Volume per atom and density in crystals of space group I4/mmm

The volume per atom and density shown here were calculated for 11 crystals of space group I4/mmm with MACE at the MACE-MPA-0 level.

| crystal | volume per atom (Å³) | density (g/cm³) |
|---|---|---|
| TiAu2 | 17.22 | 14.21 |
| LaPt2B2C | 13.74 | 11.33 |
| GaRu3 | 13.98 | 11.07 |
| Nb8Au | 18.14 | 9.56 |
| ZrHf2NbPb4O12 | 14.35 | 9.03 |
| In2TeO2 | 17.98 | 7.19 |
| La4Ni3O8 | 14.38 | 6.62 |
| SrZn2Ge2 | 20.85 | 5.79 |
| EuAl4 | 20.88 | 4.13 |
| Li2MnCl4 | 20.12 | 2.48 |
| Na4Li2MnCl8 | 22.58 | 2.18 |

In general, the volume per atom decreases as the density increases, though not in every case. Nb8Au and La4Ni3O8 go against this. Nb8Au has the higher density (9.56 g/cm³ against 6.62 g/cm³), yet its volume per atom, 18.14 Å³, is larger than that of La4Ni3O8, 14.38 Å³. Mean atomic mass explains why Nb8Au is denser than La4Ni3O8 despite its larger volume per atom: 104 u for Nb8Au against 57 u for La4Ni3O8. Density equals mean atomic mass over volume per atom, so the mass difference decides the comparison. TiAu2 and GaRu3 also run against the trend. The density of TiAu2 is higher (14.21 g/cm³ against 11.07 g/cm³), but the volume per atom of TiAu2, 17.22 Å³, is larger than the 13.98 Å³ found for GaRu3. The higher density of TiAu2 comes from the mass of its atoms. They weigh 147 u on average, against 93 u for GaRu3. This more than offsets the larger volume per atom of TiAu2, because density is mean atomic mass over volume per atom.